Change in volume per atom and maximum atomic spin moment of point defects in crystals that contain oxygen

For 12 point defects in crystals that contain oxygen, change in volume per atom and maximum atomic spin moment were computed. The method was PBE, and the program was CP2K 2026.2. The table shows the results.

```
crystal   crystal structure                                             defect  change in volume (%)  max. spin moment of an atom (μB)
TaVO4                  Cmmm                                             25% Cl                 21.03                             2.770
TiSi2O6                C222                                             25% Sb                 10.02                             0.406
YNbSi2O8              I-4m2                                             25% Ga                  3.85                             0.140
AlGaO3                 P2_1                                            16.7% N                  3.69                             0.952
SiGeN2O                P2_1                                            8.33% S                  3.14                             0.617
HfWO5                  Pmm2                                              10% N                  2.21                             1.026
ZnCdSnO4             Pmc2_1                                            6.25% N                  2.18                             1.035
HfTi3O8                P2/m                                            12.5% N                  1.97                             0.852
Sr2CaO3               P-3m1  16.7% N, −2.4% biaxial strain in the (0001) plane                  1.80                             1.047
GeO2                 P3_221                                            16.7% N                  1.35                             0.966
Y2TaNbO8                 C2                                            12.5% N                  1.20                             0.789
HfSiO4                F-43m                         Ag-doped, cell of 24 atoms                 -2.66                             0.229
```

Sorting by change in volume per atom gives no clear order in the maximum atomic spin moment. TaVO4 with 25% Cl has the largest change in volume per atom in the table, 21.03 %. The smallest change in volume per atom belongs to Ag-doped HfSiO4, with -2.66 %.